## Table of mean nearest-neighbour distance and minimum direct gap for films that contain lead

I have now computed mean nearest-neighbour distance and minimum direct gap for 10 films that contain lead with r2SCAN, running VASP 6.6.1, and the results are collected in the following table.

```json
[
  {"crystal": "PbSO3(010)", "crystal structure": "P2_1/m", "film": "10.8 Å", "mean nearest-neighbour distance (Å)": 1.7174, "minimum direct gap (eV)": 3.5},
  {"crystal": "PbF2(001)", "crystal structure": "P4_12_12", "film": "12.1 Å", "mean nearest-neighbour distance (Å)": 2.2877, "minimum direct gap (eV)": 4.8},
  {"crystal": "HgPbS2(11-20)", "crystal structure": "R3m", "film": "6.1 Å", "mean nearest-neighbour distance (Å)": 2.5312, "minimum direct gap (eV)": 1.8},
  {"crystal": "MgPbTeSe(11-20)", "crystal structure": "R3m", "film": "4.3 Å", "mean nearest-neighbour distance (Å)": 2.6802, "minimum direct gap (eV)": 2.5},
  {"crystal": "Sn2Pb3S5(010)", "crystal structure": "C2/m", "film": "8.8 Å", "mean nearest-neighbour distance (Å)": 2.7801, "minimum direct gap (eV)": 0.9},
  {"crystal": "PbS(001)", "crystal structure": "rock salt", "film": "14.8 Å", "mean nearest-neighbour distance (Å)": 2.8364, "minimum direct gap (eV)": 1.1},
  {"crystal": "Pb4Te2SeS(010)", "crystal structure": "C2/m", "film": "4.4 Å", "mean nearest-neighbour distance (Å)": 2.8403, "minimum direct gap (eV)": 1.8},
  {"crystal": "Pb4TeSe2S(001)", "crystal structure": "C2/m", "film": "14.2 Å", "mean nearest-neighbour distance (Å)": 2.8487, "minimum direct gap (eV)": 1.5},
  {"crystal": "Pb3TeSe2(001)", "crystal structure": "Immm", "film": "13.2 Å", "mean nearest-neighbour distance (Å)": 2.9405, "minimum direct gap (eV)": 1.3},
  {"crystal": "Sn4PbTe4Se(100)", "crystal structure": "I4/mmm", "film": "8.8 Å", "mean nearest-neighbour distance (Å)": 2.9479, "minimum direct gap (eV)": 0.7}
]
```

Of the crystals in the table, Sn4PbTe4Se(100) has the largest mean nearest-neighbour distance (2.9479 Å) and PbSO3(010) the smallest mean nearest-neighbour distance (1.7174 Å). Broadly, a crystal with a larger mean nearest-neighbour distance has a smaller minimum direct gap in these results. I note an exception in Pb4TeSe2S(001) compared with Sn2Pb3S5(010): its mean nearest-neighbour distance is larger (2.8487 Å versus 2.7801 Å), while its minimum direct gap is larger (1.5 eV versus 0.9 eV).